For 12 crystals of space group Cmmm that contain fluorine I calculated the mean nearest-neighbour distance, maximum zone-centre phonon frequency without LO shift and shear modulus with SevenNet-0, using SevenNet, and collected the results in the table below.

| crystal | mean nearest-neighbour distance (Å) | max. phonon at Γ, no LO shift (cm⁻¹) | shear modulus (GPa) |
|---|---|---|---|
| MnFeF4 | 2.0919 | 416.81 | 22 |
| FeNiF4 | 2.0190 | 488.44 | 29 |
| FeCoF4 | 2.0473 | 453.95 | 23 |
| MgZnF4 | 2.0278 | 483.80 | 39 |
| CoPdF4 | 2.0552 | 388.71 | 18 |
| MgCoF4 | 2.0278 | 420.17 | 29 |
| NiAgF4 | 2.0462 | 379.29 | 12 |
| Na2PrTe2F | 2.8554 | 165.09 | 15 |
| Na2YSe2F | 2.5892 | 290.20 | 24 |
| Na2YTe2F | 2.7583 | 162.05 | 16 |
| Na2YS2F | 2.4979 | 374.48 | 22 |
| CoNiF4 | 2.0288 | 428.55 | 26 |

Of all the entries, FeNiF4 has the smallest mean nearest-neighbour distance (2.0190 Å), while Na2PrTe2F has the largest (2.8554 Å). Looking down the columns, crystals with a larger mean nearest-neighbour distance usually show a lower maximum zone-centre phonon frequency without LO shift. MnFeF4 and NiAgF4 go against the trend. The mean nearest-neighbour distance is larger for MnFeF4 (2.0919 Å versus 2.0462 Å), but the maximum zone-centre phonon frequency without LO shift of MnFeF4 (416.81 cm⁻¹) is higher than that of NiAgF4 (379.29 cm⁻¹). A clean example is Na2YS2F 2.4979 Å, Na2YSe2F 2.5892 Å, Na2YTe2F 2.7583 Å: one element runs down its group and the mean nearest-neighbour distance increases steadily.